**Calculated density and volume per atom of crystals of space group Ama2**

For 14 crystals of space group Ama2, the table gives the density and volume per atom obtained from r2SCAN calculations in VASP. Mean atomic masses in the table follow directly from the formulas and are not results of the calculations.

| crystal | density (g/cm³) | mean atomic mass (u) | volume per atom (Å³) |
|---|---|---|---|
| CuAg2AsS4 | 4.836 | 60.31 | 20.705 |
| ZnSnAs2 | 5.476 | 83.48 | 25.318 |
| WMo | 14.454 | 139.90 | 16.072 |
| Ag2GePbS4 | 5.686 | 77.98 | 22.773 |
| BaMgTe2O7 | 5.653 | 48.08 | 14.121 |
| CuAgHgGeS4 | 5.452 | 71.61 | 21.811 |
| ZnSiAs2 | 4.669 | 60.83 | 21.633 |
| GaInCdS4 | 4.065 | 60.74 | 24.812 |
| CdCu2GeTe4 | 5.889 | 102.82 | 28.990 |
| ZnGeAs2 | 5.270 | 71.96 | 22.675 |
| SiO2 | 2.184 | 20.03 | 15.230 |
| La2YNbO7 | 6.049 | 51.97 | 14.265 |
| Mg2AlAgS4 | 2.948 | 38.96 | 21.946 |
| ZnCu2GeTe4 | 5.918 | 96.94 | 27.201 |

At 14.454 g/cm³, the density of WMo is the highest in the set. That of SiO2, 2.184 g/cm³, is the lowest. Where the mean atomic mass is higher, the density is usually higher too. Compare ZnSnAs2 and La2YNbO7. Although the mean atomic mass of ZnSnAs2 is higher (83.48 u against 51.97 u), its density (5.476 g/cm³) is lower than the 6.049 g/cm³ of La2YNbO7. Although its atoms are heavier, ZnSnAs2 is the less dense of the two because they take up more room, with a volume per atom of 25.318 Å³ against 14.265 Å³ for La2YNbO7. Down one group of the periodic table, the series ZnSiAs2 4.669 g/cm³, ZnGeAs2 5.270 g/cm³, ZnSnAs2 5.476 g/cm³ shows a density that increases at each step.